Using GPAW at the PBE level, we obtain the density of states near the Fermi level, volume per atom and Fermi velocity for 10 crystals that contain titanium. The table below summarizes them. The calculations do not produce the mean atomic mass. We obtain it from the formula.

```json
[
  {"crystal": "TiRu2Mo", "structure": "P4/mmm", "mean atomic mass (u)": 86, "DOS within 0.2 eV of the Fermi level (states/eV per atom)": 0.784, "volume per atom (Å³)": 14.715, "mean Fermi velocity (×10⁵ m/s)": 4.205},
  {"crystal": "TiAu", "structure": "P4/nmm", "mean atomic mass (u)": 122, "DOS within 0.2 eV of the Fermi level (states/eV per atom)": 0.546, "volume per atom (Å³)": 17.232, "mean Fermi velocity (×10⁵ m/s)": 4.110},
  {"crystal": "TiAl3", "structure": "P4/mmm", "mean atomic mass (u)": 32, "DOS within 0.2 eV of the Fermi level (states/eV per atom)": 0.762, "volume per atom (Å³)": 16.506, "mean Fermi velocity (×10⁵ m/s)": 3.825},
  {"crystal": "TiSb", "structure": "rock salt", "mean atomic mass (u)": 85, "DOS within 0.2 eV of the Fermi level (states/eV per atom)": 1.079, "volume per atom (Å³)": 21.906, "mean Fermi velocity (×10⁵ m/s)": 3.424},
  {"crystal": "Ti3Nb", "structure": "Cu3Au type", "mean atomic mass (u)": 59, "DOS within 0.2 eV of the Fermi level (states/eV per atom)": 1.598, "volume per atom (Å³)": 17.565, "mean Fermi velocity (×10⁵ m/s)": 3.360},
  {"crystal": "TiCoRuW", "structure": "P4mm", "mean atomic mass (u)": 98, "DOS within 0.2 eV of the Fermi level (states/eV per atom)": 0.744, "volume per atom (Å³)": 14.016, "mean Fermi velocity (×10⁵ m/s)": 3.350},
  {"crystal": "TiAlCoCu", "structure": "Pmmm", "mean atomic mass (u)": 49, "DOS within 0.2 eV of the Fermi level (states/eV per atom)": 0.801, "volume per atom (Å³)": 13.168, "mean Fermi velocity (×10⁵ m/s)": 3.206},
  {"crystal": "TiMoGe", "structure": "P3m1", "mean atomic mass (u)": 72, "DOS within 0.2 eV of the Fermi level (states/eV per atom)": 0.719, "volume per atom (Å³)": 16.736, "mean Fermi velocity (×10⁵ m/s)": 2.481},
  {"crystal": "KTiS2", "structure": "R-3m", "mean atomic mass (u)": 38, "DOS within 0.2 eV of the Fermi level (states/eV per atom)": 0.445, "volume per atom (Å³)": 21.091, "mean Fermi velocity (×10⁵ m/s)": 1.961},
  {"crystal": "Li3Ti", "structure": "Cu3Au type", "mean atomic mass (u)": 17, "DOS within 0.2 eV of the Fermi level (states/eV per atom)": 1.687, "volume per atom (Å³)": 18.048, "mean Fermi velocity (×10⁵ m/s)": 1.284}
]
```

TiSb shows the largest volume per atom in the table (21.906 Å³), while TiAlCoCu shows the smallest (13.168 Å³). We find no clear connection between the Fermi velocity and the volume per atom of these crystals.